**Computed mean nearest-neighbour distance, density and formation energy for crystals of space group Immm**

We calculated the mean nearest-neighbour distance, density and formation energy of 10 crystals of space group Immm with SevenNet-l3i5, using SevenNet 0.13.0, and collected the results in the table. The formula alone determines the mean atomic mass, so that column is not a result of the calculations.

```json
[
  {"crystal": "Hf3SnO8", "mean atomic mass (u)": 65.18, "mean nearest-neighbour distance (Å)": 2.093, "density (g/cm³)": 8.51, "formation energy (eV/atom)": -3.049},
  {"crystal": "La2ScS3", "mean atomic mass (u)": 69.83, "mean nearest-neighbour distance (Å)": 2.752, "density (g/cm³)": 5.10, "formation energy (eV/atom)": -2.034},
  {"crystal": "Mg2SnO3", "mean atomic mass (u)": 35.89, "mean nearest-neighbour distance (Å)": 2.135, "density (g/cm³)": 4.98, "formation energy (eV/atom)": -1.910},
  {"crystal": "Li2PdO2", "mean atomic mass (u)": 30.46, "mean nearest-neighbour distance (Å)": 1.982, "density (g/cm³)": 4.69, "formation energy (eV/atom)": -1.350},
  {"crystal": "RbO", "mean atomic mass (u)": 50.73, "mean nearest-neighbour distance (Å)": 2.183, "density (g/cm³)": 3.61, "formation energy (eV/atom)": -1.011},
  {"crystal": "Zr2Hf3C5", "mean atomic mass (u)": 77.80, "mean nearest-neighbour distance (Å)": 2.332, "density (g/cm³)": 10.07, "formation energy (eV/atom)": -0.944},
  {"crystal": "Co2PtSi6", "mean atomic mass (u)": 53.50, "mean nearest-neighbour distance (Å)": 2.335, "density (g/cm³)": 6.47, "formation energy (eV/atom)": -0.477},
  {"crystal": "InSbTe3", "mean atomic mass (u)": 123.88, "mean nearest-neighbour distance (Å)": 3.120, "density (g/cm³)": 6.39, "formation energy (eV/atom)": -0.150},
  {"crystal": "CuAg2PdSn2", "mean atomic mass (u)": 103.85, "mean nearest-neighbour distance (Å)": 2.793, "density (g/cm³)": 8.93, "formation energy (eV/atom)": -0.093},
  {"crystal": "NiCuAg2Sn2", "mean atomic mass (u)": 95.90, "mean nearest-neighbour distance (Å)": 2.702, "density (g/cm³)": 8.65, "formation energy (eV/atom)": 0.013}
]
```

Where the mean atomic mass is higher, the mean nearest-neighbour distance is usually larger too. Not every pair follows this. For Hf3SnO8 and RbO the mean atomic mass is 65.18 u and 50.73 u, and the mean nearest-neighbour distance is 2.093 Å and 2.183 Å, so Hf3SnO8 has the higher mean atomic mass but the smaller mean nearest-neighbour distance.